Calculated band gap and mean nearest-neighbour distance of crystals of space group Immm that contain oxygen

This table brings together 10 crystals of space group Immm that contain oxygen and reports their band gap and mean nearest-neighbour distance, which we compute with WC in SIESTA. The calculations play no part in the mean atomic mass, which the formula already gives. The calculations say nothing about whether each of these crystals can be made, and some remain purely on paper.

| crystal | band gap (eV) | mean nearest-neighbour distance (Å) | mean atomic mass (u) |
|---|---|---|---|
| ZrHf2TiO8 | 2.540 | 2.0137 | 52.0 |
| Ba2SrCaO8 | 2.564 | 1.8590 | 44.2 |
| Hf3GeO8 | 1.969 | 1.9897 | 61.3 |
| Si3GeO8 | 3.381 | 1.7874 | 23.7 |
| Ti3GeO8 | 1.246 | 1.9318 | 28.7 |
| GeSn3O8 | 0.284 | 1.9919 | 46.4 |
| ZrTiGe2O8 | 1.207 | 1.9442 | 34.4 |
| Ti2SiGeO8 | 1.057 | 1.8549 | 27.0 |
| Ba2PdO3 | 0.000 | 2.2453 | 71.5 |
| ZrTiSi2O8 | 1.241 | 1.8451 | 26.9 |

Of all entries, Ba2PdO3 shows the largest mean nearest-neighbour distance (2.2453 Å), while Si3GeO8 shows the smallest (1.7874 Å). The table shows a tendency for the mean atomic mass to increase along with the mean nearest-neighbour distance. One exception involves ZrHf2TiO8 and Hf3GeO8. Although ZrHf2TiO8 has the larger mean nearest-neighbour distance, with 2.0137 Å against 1.9897 Å, its mean atomic mass of 52.0 u is lower than that of Hf3GeO8, 61.3 u.